**Crystals of three elements: calculated shear modulus, elastic constant C11 and bulk modulus**

For 12 crystals of three elements, the shear modulus, elastic constant C11 and bulk modulus were calculated with SevenNet-0, using SevenNet. The results are given in the following table.

```
crystal	structure	shear modulus (GPa)	C11 (GPa)	bulk modulus (GPa)
Cs2IBr	P4/mmm	3.1	8.03	6
Rb2ClF	P4/mbm	4.7	30.95	15
In2SbP	P4/mmm	26.2	95.73	62
BeCu3S4	P-43m	20.6	114.29	98
MgFeGe	P-62m	34.0	123.87	86
Lu3ZrS4	Pm-3m	19.4	220.16	122
Ti2TaSi2	P4/mbm	72.4	275.56	163
NbCo4W	F-43m	62.0	295.02	234
Zr2NbO6	I4/mmm	80.5	317.36	211
TaZnO3	cubic perovskite	56.9	339.05	193
Sc4AlN5	I4/mmm	115.8	371.87	200
Hf2TiC3	I4/mmm	151.1	455.56	262
```

A tendency was apparent for the bulk modulus to be higher in crystals whose elastic constant C11 was higher. This did not hold for TaZnO3 and NbCo4W. The elastic constant C11 of TaZnO3, 339.05 GPa, exceeded that of NbCo4W, 295.02 GPa, but the bulk modulus of TaZnO3 was lower, at 193 GPa against 234 GPa.